## Band gap and electron affinity of films with (11-20) faces, calculated values

Calculations with PBEsol in GPAW 26.7.0 with local orbitals supply the band gap and electron affinity of the 14 films with (11-20) faces shown below. The crystal structures had previously been relaxed with PBE, and these calculations were made on the relaxed structures.

| crystal | crystal structure | film | band gap (eV) | electron affinity (eV) |
|---|---|---|---|---|
| Sc2Al5Ga3N10(11-20) | – | 8 Å, Sc at the surface | 2.298 | 2.120 |
| Al5Ga3B2N10(11-20) | – | 8 Å, B at the surface | 2.106 | 3.266 |
| GaAlN2(11-20) | – | 8 Å, Ga at the surface | 2.044 | 3.736 |
| MgCd2Te2Se(11-20) | P3m1 | 6.8 Å | 1.671 | 3.920 |
| TlBiSe2(11-20) | R-3m | 4.3 Å | 1.648 | 3.212 |
| Pb3TeSeS(11-20) | P3m1 | 4.4 Å | 1.562 | 3.217 |
| GaInSb2(11-20) | P3m1 | 4.5 Å | 1.384 | 3.578 |
| SrZn2Sb2(11-20) | P-3m1 | 4.6 Å | 1.276 | 3.103 |
| Al5Ga3In2N10(11-20) | – | 8 Å, In at the surface | 1.254 | 4.027 |
| AlGa2As2P(11-20) | P3m1 | 8.0 Å | 1.159 | 4.023 |
| Al2SbAs(11-20) | P3m1 | 6.3 Å | 0.602 | 4.418 |
| InN(11-20) | wurtzite | 7.1 Å | 0.572 | 4.895 |
| GeSn3C2(11-20) | P3m1 | 3.8 Å | 0.553 | 4.149 |
| MnCdS2(11-20) | R3m | 6.1 Å | 0.320 | 4.424 |

Of the crystals in the table, InN(11-20) has the largest electron affinity, at 4.895 eV, and Sc2Al5Ga3N10(11-20) the smallest, at 2.120 eV. A tendency is apparent: the electron affinity is mostly smaller in those crystals where the band gap is larger. An exception is found in GaAlN2(11-20) and SrZn2Sb2(11-20). The band gap of GaAlN2(11-20) is larger (2.044 eV against 1.276 eV), but its electron affinity, at 3.736 eV, is larger than that of SrZn2Sb2(11-20), at 3.103 eV.